We calculated the electron affinity and ionisation energy of 8 films that contain aluminium. The method was TPSS, and the program was VASP. The results fill the table below. These calculations start from structures that were already relaxed with PBEsol.

```
crystal,crystal structure,film,electron affinity (eV),ionisation energy (eV)
Al4Sb3As(010),Cm,6.4 Å,4.997,5.02
Al2BSbAs2(100),Imm2,5.8 Å,5.053,5.13
AlBN2(010),Pmc2_1,20.1 Å,3.043,5.19
Al3Ga2As3P2(100),Imm2,4.0 Å,3.563,5.45
Al2GaAs3(100),I-4m2,4.0 Å,3.650,5.54
Al3AsP2(11-20),P3m1,9.8 Å,4.680,5.62
AlCoO3(0001),R-3,12.9 Å,5.028,6.13
AlPO4(100),I-4,10.1 Å,4.163,8.44
```

The ionisation energy and the electron affinity show no clear link in this table. Al2BSbAs2(100) has the largest electron affinity in the table, at 5.053 eV. AlBN2(010) has the smallest, at 3.043 eV. Al2BSbAs2(100) and AlBN2(010) nearly match in ionisation energy (5.13 eV and 5.19 eV). Their electron affinity values, 5.053 eV and 3.043 eV, are far apart.